Calculated density, formation energy and mean nearest-neighbour distance for crystals that contain oxygen

Below are the calculated density, formation energy and mean nearest-neighbour distance of 14 crystals that contain oxygen. The calculations used SevenNet-l3i5+D3(BJ) as implemented in SevenNet 0.13.0. The mean atomic mass depends only on the formula of a crystal and is therefore not part of the calculated results.

```
crystal     structure  density (g/cm³)  formation energy (eV/atom)  mean nearest-neighbour distance (Å)  mean atomic mass (u)
ZrSiO4          P-6m2            2.125                      -2.916                                1.712                 30.55
LiSiBO4           I-4            2.749                      -2.627                                1.577                 15.69
MgSiO3             Cm            3.425                      -2.560                                1.743                 20.08
Al2O3             R3m            3.705                      -3.010                                1.872                 20.39
LaScAl2O6       P-3m1            4.707                      -3.185                                1.931                 33.38
Li2MgSb2O7     I4/mmm            4.749                      -1.740                                2.021                 32.81
ZrSiGe2O8        Immm            5.408                      -2.248                                1.876                 32.71
Sr2ZrSnO6        Amm2            5.661                      -2.798                                2.214                 48.12
SrCaHf2O6      P4/mmm            6.989                      -3.394                                2.220                 58.07
Ba2HfTiO6       Fm-3m            7.232                      -3.325                                2.188                 59.70
LaLuAl2O6         R32            7.391                      -3.403                                1.978                 46.38
LaYTa2O8           P2            7.580                      -3.294                                2.001                 59.81
ZrTi2Pb3O9         Cm            7.811                      -2.402                                2.027                 63.50
SrHf2PbO6      P4/mmm            8.835                      -3.030                                2.229                 74.78
```

As a rule, though not without exceptions, the mean atomic mass is higher for crystals whose mean nearest-neighbour distance is larger. The comparison of Sr2ZrSnO6 with LaYTa2O8 runs against the tendency: the mean nearest-neighbour distance of Sr2ZrSnO6 is larger (2.214 Å against 2.001 Å), whereas its mean atomic mass is lower (48.12 u against 59.81 u). Although the mean nearest-neighbour distance of Sr2ZrSnO6 (2.214 Å) is close to that of SrHf2PbO6 (2.229 Å), the two differ noticeably in mean atomic mass, with 48.12 u against 74.78 u. Among these crystals, SrHf2PbO6 has the largest mean nearest-neighbour distance, 2.229 Å, and LiSiBO4 has the smallest, 1.577 Å.